Unnamed-code calculations at the r2SCAN+D3(BJ)-ATM level gave the density, volume per atom and band gap of 8 crystals that contain cadmium shown in the table. The column of mean atomic mass is derived from the formula of each crystal rather than calculated.

```
crystal           density (g/cm³)  mean atomic mass (u)  volume per atom (Å³)  band gap (eV)
Mg3Cd2O5 (Immm)               5.8                  37.8                10.783           2.04
Mg2Cd2HgTe5 (C2)              5.4                 111.2                34.183           1.56
MgCdSeS (P3m1)                4.0                  61.9                25.404           2.01
BeCdTeSe (Pmm2)               5.4                  82.0                25.081           1.49
In2Cd3Ag3 (Fmmm)              9.3                 111.3                19.837           0.00
Zn2CdTe3 (I-4m2)              5.7                 104.3                30.267           1.53
Cd4TeSe3 (P3m1)               5.6                 101.8                30.005           0.59
MgCdO2 (I-42d)                5.1                  42.2                13.724           1.69
```

Of all crystals in the table, Mg3Cd2O5 has the largest band gap, at 2.04 eV. In2Cd3Ag3 has the smallest, at 0.00 eV. A higher mean atomic mass usually goes together with a smaller band gap in this table. The trend is broken by Mg2Cd2HgTe5 and BeCdTeSe. With 111.2 u, Mg2Cd2HgTe5 has a higher mean atomic mass than BeCdTeSe with 82.0 u, but the band gap of Mg2Cd2HgTe5 (1.56 eV) is larger than that of BeCdTeSe (1.49 eV).